# Point defects in crystals that contain oxygen: calculated maximum gap near the Fermi level, distance to the site's neighbours and change in volume per atom

The following table summarizes the maximum gap near the Fermi level, distance to the site's neighbours and change in volume per atom calculated for 9 point defects in crystals that contain oxygen, where every calculation used r2SCAN+D3(BJ)-ATM in the unnamed plane-wave code.

```
crystal   crystal structure                      defect  max. gap near the Fermi level (eV)  mean distance to neighbours (Å)  change in volume (%)
SnO2                 rutile                     6.25% P                               0.751                           2.3718                 6.056
LaTaO4               Cmc2_1                    6.25% Se                               2.815                           2.5453                 5.068
LiNbO3                  R3c  Sc-doped, cell of 40 atoms                               3.594                           2.1188                 2.209
SrSiO3     cubic perovskite   Y-doped, cell of 40 atoms                               3.719                           2.5351                 1.712
ZrO2                 P2_1/c                    12.5% Lu                               4.296                           2.2374                 1.610
Ta2O5                  Pmmn                        5% C                               0.795                           2.1648                 1.349
InGaZnO4                R3m   H-doped, cell of 28 atoms                               2.354                           2.1965                 1.208
GaAgO2               Pna2_1  Ge-doped, cell of 32 atoms                               0.587                           1.7623                 0.644
CdSnO3                  R-3  Al-doped, cell of 40 atoms                               1.724                           2.0461                -2.140
```

The change in volume per atom is largest for SnO2 with 6.25% P (6.056 %) and smallest for Al-doped CdSnO3 (-2.140 %). In general, a larger distance to the site's neighbours goes along with a larger change in volume per atom in this set. This trend does not hold for every pair, however. Of ZrO2 with 12.5% Lu and Sc-doped LiNbO3, ZrO2 with 12.5% Lu has the larger distance to the site's neighbours (2.2374 Å against 2.1188 Å), yet its change in volume per atom (1.610 %) is smaller than that of Sc-doped LiNbO3 (2.209 %). Although LaTaO4 with 6.25% Se and Y-doped SrSiO3 have nearly the same distance to the site's neighbours (2.5453 Å and 2.5351 Å), their changes in volume per atom differ clearly, at 5.068 % and 1.712 %.